**Mean nearest-neighbour distance and surface energy for a set of films that contain aluminium**

The table lists the mean nearest-neighbour distance and surface energy of 18 films that contain aluminium, calculated with SevenNet-0+D3(BJ) in SevenNet.

| crystal | crystal structure | film | mean nearest-neighbour distance (Å) | surface energy (J/m²) |
|---|---|---|---|---|
| ScAl5N6(010) | C2/m | 8.8 Å | 1.94 | 3.94 |
| Sc3Al2N5(110) | C2/m | 11.6 Å | 2.01 | 2.82 |
| LiAlO2(11-20) | R-3m | 9.8 Å | 1.90 | 2.41 |
| AlN(10-10) | wurtzite | 5.4 Å | 1.79 | 2.39 |
| ScAlInN3(11-20) | P3m1 | 4.7 Å | 2.04 | 2.38 |
| InAlN2(110) | I-42d | 5.0 Å | 1.89 | 2.00 |
| Al4C3(10-11) | R-3m | 14.4 Å | 1.96 | 1.89 |
| Al2SiGeO7(010) | Cm | 7.8 Å | 1.73 | 1.79 |
| TaAlO4(010) | Pbcn | 11.3 Å | 1.84 | 1.46 |
| Sc3AlIn2N6(100) | C2/m | 20.3 Å | 2.16 | 1.02 |
| Al2GaAsP2(010) | Imm2 | 7.8 Å | 2.35 | 0.99 |
| AlGaIn2O6(11-20) | R-3 | 5.3 Å | 1.92 | 0.99 |
| Al2AsP(11-20) | P3m1 | 9.8 Å | 2.37 | 0.90 |
| AlGa4As5(11-20) | R3m | 6.0 Å | 2.43 | 0.81 |
| Al2GaSb3(010) | Imm2 | 19.6 Å | 2.65 | 0.69 |
| AlIn2SbAs2(010) | Imm2 | 8.7 Å | 2.59 | 0.61 |
| AlGa3Sb2As2(11-20) | P3m1 | 6.3 Å | 2.50 | 0.61 |
| GaAlSb2(11-20) | P3m1 | 8.7 Å | 2.64 | 0.57 |

The highest surface energy is found for ScAl5N6(010), the lowest surface energy for GaAlSb2(11-20). Crystals with a larger mean nearest-neighbour distance tend to have a lower surface energy.

ScAl5N6(010) deviates from this trend: its mean nearest-neighbour distance (1.94 Å) exceeds that of Al2SiGeO7(010) (1.73 Å), yet its surface energy (3.94 J/m²) is higher than that of Al2SiGeO7(010) (1.79 J/m²). Mean surface energy: 2.42 J/m² for the 6 crystals that contain nitrogen, 1.14 J/m² for the rest.